Below are the elastic constant C33 and shear modulus of 15 crystals of space group P-62m. They were calculated with UPET 0.3.1, using PET-MAD-S 1.6.

```json
[
  {"crystal": "K5AgTe3", "C33 (GPa)": 18.3, "shear modulus (GPa)": 2.9},
  {"crystal": "Rb5CuSe3", "C33 (GPa)": 22.9, "shear modulus (GPa)": 6.2},
  {"crystal": "YMgAg", "C33 (GPa)": 54.8, "shear modulus (GPa)": 14.8},
  {"crystal": "Y3Ag3SiPb2", "C33 (GPa)": 127.6, "shear modulus (GPa)": 41.7},
  {"crystal": "YAgSi", "C33 (GPa)": 147.7, "shear modulus (GPa)": 52.1},
  {"crystal": "Na2V3TeS6", "C33 (GPa)": 154.8, "shear modulus (GPa)": 30.6},
  {"crystal": "Y3SiF5", "C33 (GPa)": 157.1, "shear modulus (GPa)": 24.6},
  {"crystal": "TaAs", "C33 (GPa)": 196.0, "shear modulus (GPa)": 31.9},
  {"crystal": "TaP", "C33 (GPa)": 240.4, "shear modulus (GPa)": 51.3},
  {"crystal": "Zr3VRu3Si2", "C33 (GPa)": 283.7, "shear modulus (GPa)": 97.9},
  {"crystal": "Ta3V7C6", "C33 (GPa)": 434.4, "shear modulus (GPa)": 125.7},
  {"crystal": "ZrHf5N6", "C33 (GPa)": 512.4, "shear modulus (GPa)": 177.1},
  {"crystal": "Ta5NbN6", "C33 (GPa)": 623.6, "shear modulus (GPa)": 179.4},
  {"crystal": "W2MoN3", "C33 (GPa)": 624.5, "shear modulus (GPa)": 123.1},
  {"crystal": "Ta2WN3", "C33 (GPa)": 720.6, "shear modulus (GPa)": 172.1}
]
```

- The calculated shear modulus was highest for Ta5NbN6 (179.4 GPa) and lowest for K5AgTe3 (2.9 GPa).
- As a tendency, the elastic constant C33 was higher for crystals with a higher shear modulus.
- Y3Ag3SiPb2 was an exception when compared with Y3SiF5. Its shear modulus was higher, 41.7 GPa against 24.6 GPa, and yet its elastic constant C33 was lower, 127.6 GPa against 157.1 GPa.
- YAgSi and TaAs formed a further exception: YAgSi had the higher shear modulus of the two (52.1 GPa against 31.9 GPa), yet its elastic constant C33 of 147.7 GPa was lower than the 196.0 GPa of TaAs.
- Of the entries, 4 contain nitrogen. Their mean shear modulus was 162.9 GPa, compared with 43.6 GPa for the others.